For 7 single layers that contain selenium, net spin moment per atom and density of states near the Fermi level as calculated with PBE+D3(BJ) using GPAW.

| crystal | net moment per atom (μB) | DOS within 0.2 eV of the Fermi level (states/eV per atom) |
|---|---|---|
| VSnSe3S | 0.144 | 0.470 |
| VAlTe2Se2 | 0.146 | 0.472 |
| VPtSe3S | 0.152 | 0.444 |
| ZrVSe2S2 | 0.181 | 0.492 |
| ZrVTe2Se2 | 0.231 | 0.532 |
| TiVTe2Se2 | 0.232 | 0.518 |
| HfVTe2Se2 | 0.242 | 0.492 |

Density of states near the Fermi level ranges from 0.444 states/eV per atom for VPtSe3S to 0.532 states/eV per atom for ZrVTe2Se2. Mostly, a crystal with a larger net spin moment per atom also has a higher density of states near the Fermi level. An exception is HfVTe2Se2: its net spin moment per atom is larger than that of ZrVTe2Se2 (0.242 μB against 0.231 μB), yet its density of states near the Fermi level is lower (0.492 states/eV per atom against 0.532 states/eV per atom).